Below are 7 crystals that contain bismuth. Their formation energy and volume per atom come from vdW-DF-cx calculations carried out in VASP. The mean atomic mass needs no calculation beyond the formula itself.

```
crystal           formation energy (eV/atom)  mean atomic mass (u)  volume per atom (Å³)
Li2PbBiP (P4mm)                      -0.1494                    92                24.354
Li2PbBiN (P4mm)                      -0.0326                    89                19.202
ScBi (rock salt)                     -0.7320                   127                26.407
Pd2BiAs (P-6m2)                      -0.2366                   124                19.832
Li2PbBiSb (P4mm)                     -0.0858                   110                28.371
Pd2SnBi (P-6m2)                      -0.4083                   135                21.002
Pd2BiSb (P-6m2)                      -0.3531                   136                21.312
```

Among these crystals, Li2PbBiN has the smallest volume per atom, 19.202 Å³, while that of Li2PbBiSb is largest, 28.371 Å³. Sorting the crystals by formation energy gives no clear pattern in their volume per atom.